Calculated maximum zone-centre phonon frequency without LO shift and volume per atom of crystals of two elements

This table gives the maximum zone-centre phonon frequency without LO shift and volume per atom of 8 crystals of two elements, as obtained from SevenNet-0+D3(BJ) calculations carried out in SevenNet.

| crystal | max. phonon at Γ, no LO shift (cm⁻¹) | volume per atom (Å³) |
|---|---|---|
| InSe (P-6m2) | 235 | 29.73 |
| AgI (P4/nmm) | 121 | 29.60 |
| AlSe (C2/m) | 443 | 24.99 |
| GaSe (R3m) | 285 | 24.80 |
| ZrO2 (I4_1/amd) | 598 | 14.72 |
| HfO2 (I4_1/amd) | 616 | 14.05 |
| Cu2O (Pn-3m) | 615 | 12.63 |
| BN (zinc blende) | 815 | 5.84 |

The largest volume per atom in the table belongs to InSe, with 29.73 Å³, and the smallest volume per atom to BN, with 5.84 Å³. Looking down the table, one sees that the maximum zone-centre phonon frequency without LO shift mostly runs opposite to the volume per atom: crystals with a larger volume per atom usually have a lower maximum zone-centre phonon frequency without LO shift. InSe is an exception to this trend: its volume per atom is larger than that of AgI (29.73 Å³ against 29.60 Å³), yet its maximum zone-centre phonon frequency without LO shift is higher (235 cm⁻¹ against 121 cm⁻¹).